# Density and effective electron mass of crystals that contain rubidium

The table lists the density and effective electron mass of 10 crystals that contain rubidium, calculated with WC in SIESTA.

| crystal | structure | density (g/cm³) | electron mass (mₑ) |
|---|---|---|---|
| RbLaSe2 | R-3m | 4.771 | 0.584 |
| RbInS2 | I4/mcm | 4.085 | 0.278 |
| Rb4LiF5 | R-3m | 3.815 | 0.489 |
| Rb2KInF6 | Fm-3m | 3.804 | 0.584 |
| Rb2SnCl6 | Fm-3m | 3.366 | 0.439 |
| Rb2KScF6 | Fm-3m | 3.353 | 0.518 |
| CsRbSCl6 | P4/nmm | 3.101 | 0.586 |
| CsRbSCl6 | P4_2/mmc | 3.098 | 0.590 |
| RbKCa2F6 | Fm-3m | 3.092 | 0.523 |
| Rb2K3Cl5 | C2/m | 2.886 | 0.384 |

Across these entries, density and effective electron mass vary without a clear connection. The effective electron mass ranges from 0.278 mₑ for RbInS2 to 0.590 mₑ for CsRbSCl6 (P4_2/mmc).